Crystals that contain gallium with their calculated formation energy and elastic constant C11

For each of 13 crystals that contain gallium, the table shows the formation energy and elastic constant C11. These figures were computed with SevenNet-l3i5, using SevenNet.

| crystal | structure | formation energy (eV/atom) | C11 (GPa) |
|---|---|---|---|
| Ga2InAs2N | P3m1 | 0.00 | 68.2 |
| GaInSbP | R3m | −0.11 | 77.8 |
| AlGa6Sb7 | R3 | −0.14 | 52.6 |
| AlGaSbP | R3m | −0.24 | 86.8 |
| GaInAs2 | P-4m2 | −0.28 | 88.8 |
| Li4Mg2GaAu | R3m | −0.34 | 63.0 |
| GaAuPdSn | P3m1 | −0.35 | 86.6 |
| AlGaIn2S6 | P-6m2 | −0.59 | 107.7 |
| Sc2GaInS6 | P-3m1 | −1.02 | 85.9 |
| Sc2GaInSe6 | R3 | −1.02 | 76.8 |
| Al5GaN6 | P31m | −1.30 | 352.0 |
| MgGa2O4 | spinel | −2.13 | 216.2 |
| AlGaO3 | R-3 | −2.41 | 386.8 |

- Among these crystals, Ga2InAs2N has the highest formation energy (0.00 eV/atom) and AlGaO3 the lowest formation energy (−2.41 eV/atom).
- There is a broad trend in the table. A higher formation energy tends to go with a lower elastic constant C11, though not in every case.
- GaInAs2 and Sc2GaInSe6 go against this. Although GaInAs2 has the higher formation energy of the two (−0.28 eV/atom and −1.02 eV/atom), its elastic constant C11 of 88.8 GPa is higher than the 76.8 GPa of Sc2GaInSe6.
- Crystals that contain antimony, 3 in all, average −0.16 eV/atom in formation energy, against −0.94 eV/atom for the rest.